**Films with (10-10) faces: work function and surface energy**

We calculated the work function and surface energy of 15 films with (10-10) faces. The method was PBE, and the program was SIESTA 5.4.2.

```
crystal            crystal structure   film  work function (eV)  surface energy (J/m²)
CuAuGe2(10-10)                 P-3m1  3.4 Å                 4.5                    0.7
Ba4CdHgSn2(10-10)               R-3m  3.5 Å                 1.5                    0.7
MgAl(10-10)                     R-3m  9.6 Å                 3.3                    0.8
Mg5In(10-10)                   P-62m  4.8 Å                 3.0                    0.8
Li2MgZnAg4(10-10)               R-3m  5.3 Å                 3.5                    1.0
CoNi2Si6(10-10)                P-3m1  9.9 Å                 4.7                    1.6
TaAl(10-10)                     R-3m  5.9 Å                 3.8                    2.1
NbN(10-10)                 NiAs type  5.2 Å                 3.1                    2.2
FeNi(10-10)                     R-3m  3.6 Å                 4.3                    2.5
ZrTiN2(10-10)                   R-3m  3.6 Å                 3.0                    2.7
YSc2N3(10-10)                  P-3m1  8.5 Å                 3.1                    3.0
MgZrN2(10-10)                   R-3m  5.6 Å                 3.6                    3.0
TaNb2C3(10-10)                 P-3m1  5.5 Å                 3.7                    3.2
HfTa2C3(10-10)                 P-3m1  8.3 Å                 4.1                    3.8
ZrHfC2(10-10)                   R-3m  4.8 Å                 3.5                    4.0
```

Work function and surface energy show no clear relation in this table. Of all crystals listed, CoNi2Si6(10-10) has the largest work function (4.7 eV). Ba4CdHgSn2(10-10) has the smallest work function (1.5 eV).